The table that follows gives calculated values of electron affinity and surface energy for 12 films that contain sulfur. All calculations were run in GPAW with PBEsol.

```
crystal         crystal structure    film  electron affinity (eV)  surface energy (J/m²)
Mg2SeS(010)                  Pmmn  16.0 Å                    3.08                   0.44
LiNbS2(11-20)            P6_3/mmc   8.3 Å                    4.06                   1.74
BaFe2S2O(100)                Pmmn   3.8 Å                    4.09                   0.50
RbInS2(110)                 I-42d  10.4 Å                    3.10                   0.37
CuInS2(110)                 I-42d   3.9 Å                    4.04                   0.43
Sn2PbS3(11-20)              P-3m1   4.1 Å                    3.44                   0.20
Zn4SeS3(11-20)               P3m1   5.7 Å                    3.53                   0.50
PbSO3(001)                   Pnma  13.5 Å                    2.64                   0.24
Hg3Te2S(11-20)               P3m1   6.7 Å                    4.34                   0.18
Mn2SeS(11-20)                P3m1   4.0 Å                    4.50                   0.45
HfSnS4(100)                  P2_1  18.6 Å                    5.85                   0.55
SrSO3(010)                 P2_1/m  15.7 Å                    1.94                   0.58
```

The largest electron affinity in the table, 5.85 eV, belongs to HfSnS4(100), whereas SrSO3(010) has the smallest, 1.94 eV. The electron affinity gives little indication of the surface energy here.